Computed Fermi velocity and density of states near the Fermi level across crystals that contain hafnium

This table holds calculated Fermi velocity and density of states near the Fermi level for 9 crystals that contain hafnium. The method was PW91, and the program was FLEUR. Relaxation of the structures preceded these runs and used PBEsol. The mean atomic mass was not computed in these runs. It is set by the composition.

| crystal | mean Fermi velocity (×10⁵ m/s) | mean atomic mass (u) | DOS within 0.2 eV of the Fermi level (states/eV per atom) |
|---|---|---|---|
| HfNbC2 (P4/mmm) | 7.1 | 74 | 0.3 |
| HfNbCN (P3m1) | 4.8 | 74 | 0.2 |
| HfNbSi2 (Pmmm) | 5.3 | 82 | 0.5 |
| Hf2CN (P-3m1) | 5.5 | 96 | 0.3 |
| HfWN2 (P3m1) | 2.3 | 98 | 0.3 |
| HfSi (Cmmm) | 5.2 | 103 | 0.4 |
| ZrHfCu (I4mm) | 4.1 | 111 | 0.5 |
| YZrHf2 (Pmm2) | 2.8 | 134 | 0.8 |
| Hf2Pd (I4/mmm) | 4.7 | 154 | 0.6 |

A higher mean atomic mass usually goes with a higher density of states near the Fermi level in this table. The trend fails for HfWN2 against HfNbSi2. Mean atomic mass: 98 u and 82 u. Density of states near the Fermi level: 0.3 states/eV per atom and 0.5 states/eV per atom. The density of states near the Fermi level of HfWN2 is lower despite the higher mean atomic mass.